**Table of maximum shift of a host atom, defect formation energy and density of states near the Fermi level for point defects in crystals that contain palladium**

Using the unnamed code with PBEsol, we computed maximum shift of a host atom, defect formation energy and density of states near the Fermi level for 13 point defects in crystals that contain palladium. The values follow.

| crystal | crystal structure | defect | max. shift of a host atom (Å) | defect formation energy (eV) | DOS within 0.4 eV of the Fermi level (states/eV per atom) |
|---|---|---|---|---|---|
| NiPd | C2/m | Pd vacancy (next to 10 Ni and 2 Pd), cell of 23 atoms | 0.09 | 1.9 | 1.455 |
| NbCuPd6 | P4/mmm | Pd vacancy (next to 4 Nb and 8 Pd), cell of 31 atoms | 0.06 | 1.9 | 0.723 |
| Pd4S | P-42_1c | S vacancy, cell of 39 atoms | 0.23 | 1.5 | 0.718 |
| La2ZnPd2Sn | Pc | La-on-Zn antisite, cell of 24 atoms | 0.76 | 0.6 | 0.689 |
| La2CdPd2 | P4/mbm | Pd interstitial, cell of 31 atoms | 0.57 | 0.1 | 0.604 |
| PdPtW | Imm2 | W-on-Pd antisite, −1.2% biaxial strain in the (001) plane, cell of 27 atoms | 0.03 | 1.1 | 0.579 |
| ZnPdRuPb | P4mm | Pb-on-Ru antisite, cell of 32 atoms | 0.23 | 1.3 | 0.518 |
| PdTe | NiAs type | Pd vacancy, cell of 31 atoms | 0.11 | 0.6 | 0.500 |
| AgPd2Sn | P4/mmm | Pd interstitial, cell of 33 atoms | 0.50 | 2.9 | 0.458 |
| LaScPd6 | P4/mmm | Pd vacancy (next to 8 Pd and 4 Sc), cell of 31 atoms | 0.05 | 2.0 | 0.457 |
| NiPdSi2 | Pmn2_1 | Pd-on-Ni antisite, cell of 32 atoms | 0.13 | −0.2 | 0.282 |
| ThPd3 | P6_3/mmc | Pd vacancy (site 1 of 2), cell of 31 atoms | 0.14 | 2.0 | 0.269 |
| PdPtSi2 | P2_1/m | Pd interstitial, −3% biaxial strain in the (010) plane, cell of 33 atoms | 0.45 | 1.9 | 0.221 |

The defect formation energy and the maximum shift of a host atom show no clear relation in this table.

Neutral defects only. Atoms are exchanged with the pure elements.